The table lists mean nearest-neighbour distance and elastic constant C13 for 13 crystals that contain aluminium. All values were obtained from PET-OMat-S calculations in UPET 0.3.1.

```
crystal      structure  mean nearest-neighbour distance (Å)  C13 (GPa)
AlPt4             I4/m                               2.7029     192.45
Al6Ni3PtRu2     P4/mmm                               2.5474     130.07
AlPd3           I4/mcm                               2.5802     128.09
Al2Cu3Ir3         R-3m                               2.5385      98.32
AlCo2Ge2         P-3m1                               2.3960      93.19
TiAl5Cu         P4/mmm                               2.5781      82.51
La2AlGaNi8       P-6m2                               2.5261      81.63
Al2PN            P-3m1                               2.2139      80.74
Al3Co2Ni2         R-3m                               2.4640      73.73
Al3B2P5            R3m                               2.1407      56.70
ScAl8Co4        I4/mmm                               2.5278      55.49
Al6CoRh          P-6m2                               2.4835      50.44
RbAlC2O6           R-3                               1.5190      33.26
```

With 2.7029 Å, the mean nearest-neighbour distance of AlPt4 is the largest in the set. At the other end, RbAlC2O6 has 1.5190 Å. The data show a tendency for mean nearest-neighbour distance to be larger where elastic constant C13 is higher. For AlCo2Ge2 and ScAl8Co4, the trend is reversed: 93.19 GPa against 55.49 GPa in elastic constant C13, but 2.3960 Å against 2.5278 Å in mean nearest-neighbour distance, so the mean nearest-neighbour distance of AlCo2Ge2 is smaller.

As with any such calculation, the results leave open whether all of these crystals can be made. Several exist only on paper.